**Ionisation energy, band gap and electron affinity of films with (110) faces**

This table summarizes calculated values of ionisation energy, band gap and electron affinity for 13 films with (110) faces. Each value comes from PBEsol, as implemented in Quantum ESPRESSO.

\begin{tabular}{lrrrrr}
\hline
crystal & crystal structure & film & ionisation energy (eV) & band gap (eV) & electron affinity (eV) \\
\hline
LaH3(110) & Fm-3m & 5.8 Å & 2.5 & 0.89 & 1.649 \\
Sc4AlN5(110) & I4/mmm & 8.8 Å & 3.6 & 0.34 & 3.271 \\
Sn4PbSe5(110) & I4/mmm & 9.0 Å & 4.1 & 0.17 & 3.901 \\
BaSrTe2(110) & – & 10 Å, Sr at the surface & 4.4 & 1.56 & 2.797 \\
Pb5Se4S(110) & I4/mmm & 6.1 Å & 4.4 & 1.17 & 3.231 \\
InSb(110) & zinc blende & 13.9 Å & 4.5 & 0.52 & 3.995 \\
Al5In2N7(110) & – & 11 Å, In at the surface & 4.6 & 0.43 & 4.182 \\
Sn(110) & diamond & 6.9 Å, H-capped & 4.6 & 0.78 & 3.848 \\
In3As2P(110) & C222\_1 & 11.4 Å & 4.9 & 0.96 & 3.989 \\
ZnTe(110) & zinc blende & 10.7 Å & 5.1 & 1.71 & 3.417 \\
CsCl(110) & – & 14 Å, Cl at the surface & 5.5 & 4.50 & 0.957 \\
RbBr(110) & rock salt & 9.7 Å & 5.5 & 3.82 & 1.700 \\
AgGaS2(110) & I-42d & 6.0 Å & 6.0 & 1.81 & 4.206 \\
\hline
\end{tabular}

Crystals with a higher ionisation energy tend to have a larger band gap as well. Not every pair follows this pattern. Although Al5In2N7(110) has a higher ionisation energy than LaH3(110), 4.6 eV versus 2.5 eV, its band gap of 0.43 eV is smaller than that of LaH3(110), which is 0.89 eV. A second exception concerns Sn(110) and BaSrTe2(110). Although Sn(110) has the higher ionisation energy (4.6 eV against 4.4 eV), its band gap is smaller than that of BaSrTe2(110) (0.78 eV against 1.56 eV). The band gap ranges from 0.17 eV for Sn4PbSe5(110) to 4.50 eV for CsCl(110).